**Fermi velocity and density of states near the Fermi level for crystals that contain tungsten**

This page collects calculated Fermi velocity and density of states near the Fermi level for 8 crystals that contain tungsten. The calculations used LDA as implemented in Quantum ESPRESSO. The crystal structures were relaxed beforehand with r2SCAN. Only the mean atomic mass is not a calculated value. It is derived from the formula. Not every crystal listed here is known to be possible to make, and some exist only as calculations.

| crystal | mean Fermi velocity (×10⁵ m/s) | DOS within 0.2 eV of the Fermi level (states/eV per atom) | mean atomic mass (u) |
|---|---|---|---|
| VWN2 (Imm2) | 3.952 | 0.5 | 66 |
| HfWN2 (P-6m2) | 2.868 | 0.2 | 98 |
| WAs (I4_1md) | 3.982 | 0.7 | 129 |
| TiIrRuW (P4mm) | 2.803 | 1.0 | 131 |
| WN (wurtzite) | 3.899 | 0.7 | 99 |
| TiCuRuW (P4mm) | 3.652 | 0.5 | 99 |
| Nb2W (I4/mmm) | 5.284 | 1.0 | 123 |
| TiAgRuW (P4mm) | 3.314 | 0.6 | 110 |

HfWN2 and WN are almost equal in mean atomic mass, 98 u and 99 u, while the density of states near the Fermi level is 0.2 states/eV per atom for HfWN2 and 0.7 states/eV per atom for WN. There is a general tendency for the density of states near the Fermi level to be higher in crystals where the mean atomic mass is higher. TiAgRuW and WN break the pattern. TiAgRuW has the higher mean atomic mass, 110 u to 99 u, but its density of states near the Fermi level is lower, 0.6 states/eV per atom to 0.7 states/eV per atom. The mean density of states near the Fermi level is 0.5 states/eV per atom for the 3 crystals that contain nitrogen and 0.8 states/eV per atom for all others.